Here we collect 7 crystals of two elements. For each one the table gives the Drude plasma energy, mean nearest-neighbour distance, product of resistivity and mean free path and density, calculated with PBE using VASP.

```
crystal   structure  Drude plasma energy (eV)  mean nearest-neighbour distance (Å)  resistivity × mean free path (×10⁻¹⁶ Ω m²)  density (g/cm³)
Pd3Pt    Cu3Au type                      6.79                               2.7883                                         4.5           13.930
CuPd         P4/mmm                      5.75                               2.5960                                         8.8           10.317
In2Pd3         R-3m                      6.78                               2.7334                                         9.4           10.206
NbMo2          Fmmm                      7.79                               2.7300                                         7.0            9.576
Al2Ni          C2/c                      4.18                               2.5846                                        16.6            4.631
LiAs         P4/mmm                      9.19                               2.8406                                         8.7            4.172
Al3Cu         P-3m1                      9.18                               2.6747                                         7.5            3.954
```

Crystals with a higher Drude plasma energy tend to have a larger mean nearest-neighbour distance as well, though not in every case. Not every pair follows this. For Al3Cu the Drude plasma energy is 9.18 eV and the mean nearest-neighbour distance is 2.6747 Å. For Pd3Pt they are 6.79 eV and 2.7883 Å. So the higher Drude plasma energy here comes with the smaller mean nearest-neighbour distance. The largest mean nearest-neighbour distance in the table belongs to LiAs (2.8406 Å). The smallest mean nearest-neighbour distance belongs to Al2Ni (2.5846 Å).